Computed elastic constant C33, elastic constant C11, Young's modulus and density of selected crystals of space group P4/mmm

This table covers 12 crystals of space group P4/mmm. For each of them it gives the elastic constant C33, elastic constant C11, Young's modulus and density. The values come from SevenNet-0 calculations run in SevenNet 0.13.0.

```
crystal,C33 (GPa),C11 (GPa),Young's modulus (GPa),density (g/cm³)
SrCa6Pb,26.0,21.7,16.61,2.84
CaYSbS,112.9,83.3,63.97,4.26
ScAl2GaSb4,94.5,87.8,47.14,5.54
Mn2FeCo9,181.2,173.1,161.33,8.89
SrRu2PbO6,186.6,193.8,108.76,7.75
CoRuBi2O6,313.9,204.9,48.63,9.14
MgCoNi2C,242.9,205.7,90.45,6.40
CsLaSn2O6,248.1,231.9,194.87,7.01
Ca2ZrTiO6,330.4,275.7,222.86,4.00
La2NiSiO6,302.5,307.7,215.70,6.76
Sc3GaN4,366.1,406.1,316.10,4.90
Sc2AlGaN4,382.2,434.1,344.11,4.83
```

No clear tendency links the density to the elastic constant C33 here. Sorted by density, the table starts with SrCa6Pb at 2.84 g/cm³. It ends with CoRuBi2O6 at 9.14 g/cm³. Taken together, the 3 crystals that contain calcium average 3.70 g/cm³ in density. The remaining crystals average 6.80 g/cm³. These calculations do not show whether every crystal here can be made. Some of them exist only on paper.